Calculated formation energy and band gap of crystals that contain bromine

Calculations with revPBE+D3(BJ) in CP2K 2026.2 supply the formation energy and band gap of 14 crystals that contain bromine, and these values make up the table below.

| crystal | structure | formation energy (eV/atom) | band gap (eV) |
|---|---|---|---|
| K3BrCl2 | P-6m2 | -2.1025 | 4.577 |
| RbBr | rock salt | -2.0425 | 4.464 |
| RbBr | CsCl type | -2.0394 | 4.212 |
| CsLiBrCl | P4/nmm | -2.0072 | 4.500 |
| Cs2Li2Br3Cl | P4mm | -1.9698 | 4.485 |
| Na3BrCl2 | P-6m2 | -1.9266 | 4.129 |
| Cs2LiBiBr6 | P4/mmm | -1.5481 | 0.380 |
| Rb2InAgBrCl5 | I4mm | -1.5024 | 0.795 |
| Cs2LiAsBr6 | P4/mmm | -1.4281 | 0.000 |
| Rb2CdSnIBr5 | Pmmm | -1.4143 | 0.000 |
| CsPbI2Br | P4/mmm | -1.4089 | 1.207 |
| Rb2InAgBr5Cl | I4mm | -1.4028 | 0.262 |
| TlPbBr3 | cubic perovskite | -1.0829 | 1.434 |
| SrHgPBr | Pmm2 | -0.9036 | 0.353 |

A general tendency may be observed here: the higher the formation energy, the smaller, as a rule, the band gap. One exception is TlPbBr3. Its formation energy of -1.0829 eV/atom exceeds the -1.4281 eV/atom of Cs2LiAsBr6, while its band gap, at 1.434 eV, is larger than that of Cs2LiAsBr6, at 0.000 eV. Measured band gaps are usually larger than those calculated with revPBE+D3(BJ).